We ran LDA calculations in GPAW 26.7.0 for 8 crystals that contain calcium, and the table shows the resulting minimum direct gaps. Before these calculations, the crystal structures had been relaxed with PBEsol. The mean atomic mass is not a calculated result. It follows directly from the formula.

\begin{tabular}{lrr}
\hline
crystal & mean atomic mass (u) & minimum direct gap (eV) \\
\hline
CaMg2Sb2 (P-3m1) & 66.44 & 1.301 \\
CaMgO4 (P2\_1/c) & 21.40 & 3.483 \\
Ca4Bi2O (I4/mmm) & 84.90 & 1.043 \\
CaSO4 (Cmcm) & 22.69 & 6.494 \\
CaZnSeS (R3m) & 54.12 & 1.508 \\
CaZr2PbO6 (Amm2) & 52.57 & 3.270 \\
SrCaHfSnO6 (F-43m) & 52.09 & 3.801 \\
CaWPb2O6 (Fm-3m) & 73.43 & 2.287 \\
\hline
\end{tabular}

As a rule of thumb for this set, the larger the minimum direct gap, the lower the mean atomic mass, with some exceptions. An example that goes the other way: the minimum direct gap of CaSO4 (6.494 eV) is larger than that of CaMgO4 (3.483 eV), and still CaSO4 has a higher mean atomic mass, 22.69 u compared with 21.40 u. If you sort by minimum direct gap, CaSO4 comes out on top with 6.494 eV, while Ca4Bi2O sits at the bottom with 1.043 eV.